For 17 crystals that contain phosphorus, the table shows the effective hole mass and Debye temperature. These were obtained from PBEsol calculations in VASP.

| crystal | hole mass (mₑ) | elastic Debye temperature (K) |
|---|---|---|
| Al4SbAs2P (Pmm2) | 0.345 | 371.38 |
| AlGa2P2N (I-4m2) | 0.257 | 486.70 |
| Ga5InP6 (Pmm2) | 0.231 | 403.76 |
| AlP (Pa-3) | 0.302 | 547.18 |
| Al4SbAsP2 (P-42m) | 0.253 | 398.65 |
| Al4PN3 (Pm-3m) | 0.416 | 992.81 |
| AlIn4P5 (R3m) | 0.173 | 321.04 |
| BPSO3 (P1) | 2.121 | 612.49 |
| AlGa2As2P (I-4m2) | 0.171 | 376.80 |
| Al4Sb2AsP (Pmm2) | 0.212 | 341.28 |
| ZnSiSbP (I2_12_12_1) | 0.155 | 345.89 |
| Ga4AsP3 (R3m) | 0.180 | 404.73 |
| Al3Ga2AsP4 (Cm) | 0.269 | 450.64 |
| GaIn2AsP2 (Imm2) | 0.106 | 306.51 |
| Ga2AsP (P-4m2) | 0.143 | 377.88 |
| GaIn4P5 (Imm2) | 0.132 | 314.97 |
| ZnSiAsP (I2_12_12_1) | 0.226 | 420.40 |

The effective hole mass is largest for BPSO3, with 2.121 mₑ. It is smallest for GaIn2AsP2, with 0.106 mₑ. The table shows a link between the two properties. A higher Debye temperature mostly comes with a larger effective hole mass. ZnSiAsP does not fit the pattern when set beside Al4SbAs2P. Its Debye temperature is higher (420.40 K against 371.38 K). Its effective hole mass is smaller (0.226 mₑ against 0.345 mₑ). The tendency also fails for Ga2AsP and Al4Sb2AsP. Of the two, Ga2AsP has the higher Debye temperature, 377.88 K against 341.28 K. Even so, its effective hole mass of 0.143 mₑ is smaller than the value of 0.212 mₑ for Al4Sb2AsP.